Calculated density and mean nearest-neighbour distance of crystals that contain tin

We list 14 crystals that contain tin in the table below. Each row shows the density and mean nearest-neighbour distance of one crystal. These values were computed with r2SCAN in the unnamed plane-wave code.

| crystal | structure | density (g/cm³) | mean nearest-neighbour distance (Å) |
|---|---|---|---|
| Mg6AlSn | P-6m2 | 2.83 | 3.08 |
| MoSnS4 | I-4 | 3.27 | 2.28 |
| CsSnCl3 | Pnma | 3.65 | 2.84 |
| SnSeS | P4/mbm | 5.25 | 2.51 |
| Ge15Sn | P3m1 | 5.32 | 2.47 |
| CdCu2SnTe4 | Aem2 | 5.93 | 2.62 |
| CdCu2SnTe4 | P1 | 5.94 | 2.63 |
| Si2Ge3SnN8 | R-3m | 6.07 | 1.87 |
| GeSn2C | P3m1 | 6.07 | 2.33 |
| Cu2HgSnSe4 | I-42m | 6.41 | 2.47 |
| ZrSn3O8 | I-42m | 6.96 | 2.01 |
| SnPb3Te2S2 | P4/mmm | 7.18 | 3.10 |
| Fe7Sn4 | P-6m2 | 8.31 | 2.52 |
| Cu2AgSn | Cmcm | 9.35 | 2.68 |

Knowing the mean nearest-neighbour distance of a crystal here says little about its density. In mean nearest-neighbour distance, SnSeS and Fe7Sn4 hardly differ (2.51 Å and 2.52 Å). In density they differ clearly (5.25 g/cm³ and 8.31 g/cm³). Among these crystals, the density is highest for Cu2AgSn (9.35 g/cm³). It is lowest for Mg6AlSn (2.83 g/cm³).